Calculated values of band gap and ionisation energy for films that contain lithium

The table lists the band gap and ionisation energy of 15 films that contain lithium, which we calculate with PBEsol in GPAW. Before these calculations, PBE relaxes all crystal structures.

\begin{tabular}{lrrrr}
\hline
crystal & crystal structure & film & band gap (eV) & ionisation energy (eV) \\
\hline
Li4BrCl3(10-10) & – & 14 Å, Br at the surface & 4.72 & 6.8 \\
LiNO2(110) & Imm2 & 13.9 Å & 2.01 & 6.0 \\
LiMgP(10-10) & P-62m & 17.0 Å & 0.36 & 3.9 \\
Li2SnN2(10-11) & P-3m1 & 10.1 Å & 1.26 & 3.9 \\
LiCl(10-10) & – & 14 Å, Cl at the surface & 5.67 & 7.5 \\
Li4Cl3F(10-10) & – & 14 Å, F at the surface & 5.70 & 7.0 \\
LiAg3Cl4(100) & C2/m & 19.1 Å & 1.45 & 6.0 \\
LiO2(001) & Pnnm & 5.3 Å & 0.36 & 4.6 \\
LiNbO2(11-20) & P6\_3/mmc & 7.3 Å & 0.41 & 3.1 \\
LiNbS3(11-20) & R3c & 9.5 Å & 1.16 & 6.4 \\
LiInO2(001) & I4\_1/amd & 9.5 Å & 0.93 & 5.3 \\
NaLiC2(100) & Imm2 & 8.1 Å & 3.56 & 4.6 \\
NaLiSe(110) & – & 10 Å, Li at the surface & 2.23 & 5.3 \\
LiBeAs(100) & – & 9 Å, Li at the surface & 1.05 & 4.3 \\
LiSi2N3(110) & Cmc2\_1 & 9.2 Å & 3.61 & 5.5 \\
\hline
\end{tabular}

We see ionisation energy and band gap move together in most rows: a crystal with a higher ionisation energy usually has a larger band gap. LiNbS3(11-20) and NaLiC2(100) go against this tendency. The ionisation energy of LiNbS3(11-20) is higher (6.4 eV against 4.6 eV), yet its band gap is smaller (1.16 eV against 3.56 eV). The mean band gap comes to 4.38 eV for the 4 crystals that contain chlorine and to 1.54 eV for the others.